## How crystals that contain ruthenium compare: density of states near the Fermi level and density

The table lists 7 crystals that contain ruthenium. For each one it gives the density of states near the Fermi level and density. All values were calculated with PBEsol in the unnamed plane-wave code. Keep in mind that a calculated crystal is not always a real one. These results do not show whether each can be made, and some exist only on paper.

```
crystal	DOS within 0.2 eV of the Fermi level (states/eV per atom)	density (g/cm³)
LaCd2Ru2B (P4/mmm)	0.654	8.910
AlRu (CsCl type)	0.778	8.073
AlAgRhRu (F-43m)	1.165	9.889
Ba2ScRuO6 (Fm-3m)	0.288	6.503
NiRu6Mo3 (P3m1)	1.066	11.527
Ru4N (Pm-3m)	1.079	11.335
Ti5Ru4W (P4/mmm)	0.488	9.528
```

NiRu6Mo3 has the highest density in the table, at 11.527 g/cm³. Ba2ScRuO6 has the lowest, at 6.503 g/cm³. Crystals with a higher density mostly have a higher density of states near the Fermi level as well. The rule is not strict, though. The tendency does not hold for NiRu6Mo3 and AlAgRhRu. With 11.527 g/cm³ against 9.889 g/cm³, NiRu6Mo3 has the higher density, but with 1.066 states/eV per atom against 1.165 states/eV per atom, its density of states near the Fermi level is lower.